Formation energy, maximum zone-centre phonon frequency without LO shift and mean nearest-neighbour distance for a set of crystals that contain lead

The formation energy, maximum zone-centre phonon frequency without LO shift and mean nearest-neighbour distance of 14 crystals that contain lead were computed with SevenNet, using SevenNet-l3i5, and are shown in the following table. One column, the mean atomic mass, comes from the formula rather than from the calculations.

| crystal | structure | formation energy (eV/atom) | max. phonon at Γ, no LO shift (cm⁻¹) | mean atomic mass (u) | mean nearest-neighbour distance (Å) |
|---|---|---|---|---|---|
| Ru4SiPb | P-6m2 | 0.2858 | 220.44 | 107 | 2.57 |
| HgPbTe2 | P3m1 | -0.2022 | 119.62 | 166 | 2.96 |
| Cu2PbO2 | I4_1/amd | -0.6378 | 591.20 | 73 | 1.98 |
| Sn2Pb4Bi2O13 | Imm2 | -1.2167 | 668.36 | 81 | 2.17 |
| TiPb3O6 | P4/mmm | -1.5101 | 680.55 | 77 | 2.17 |
| TiSnPb2O6 | I4mm | -1.8295 | 743.05 | 68 | 2.11 |
| ZrPb2O4 | I4/mmm | -1.9500 | 507.71 | 81 | 2.19 |
| HfSnPb2O6 | P4/mmm | -1.9630 | 718.10 | 81 | 2.24 |
| Ba3HfPb2O9 | P4/mmm | -2.2475 | 657.89 | 77 | 2.31 |
| Ba3HfPb2O9 | Amm2 | -2.2551 | 695.88 | 77 | 2.30 |
| CaTi2PbSeO5 | Amm2 | -2.4138 | 774.69 | 50 | 2.05 |
| Hf3SnPb2O9 | P4/mmm | -2.5101 | 714.87 | 81 | 2.24 |
| BaZrNbPbO6 | Pmm2 | -2.5575 | 638.52 | 62 | 2.21 |
| SrHfTiPbO6 | Pmm2 | -2.8426 | 757.41 | 62 | 2.08 |

Crystals with a higher mean atomic mass mostly have a larger mean nearest-neighbour distance as well. The tendency does not hold for Sn2Pb4Bi2O13 and Ba3HfPb2O9 (P4/mmm). With 81 u against 77 u, Sn2Pb4Bi2O13 has the higher mean atomic mass, but with 2.17 Å against 2.31 Å, its mean nearest-neighbour distance is smaller. Of the crystals in the table, HgPbTe2 has the largest mean nearest-neighbour distance (2.96 Å) and Cu2PbO2 the smallest (1.98 Å).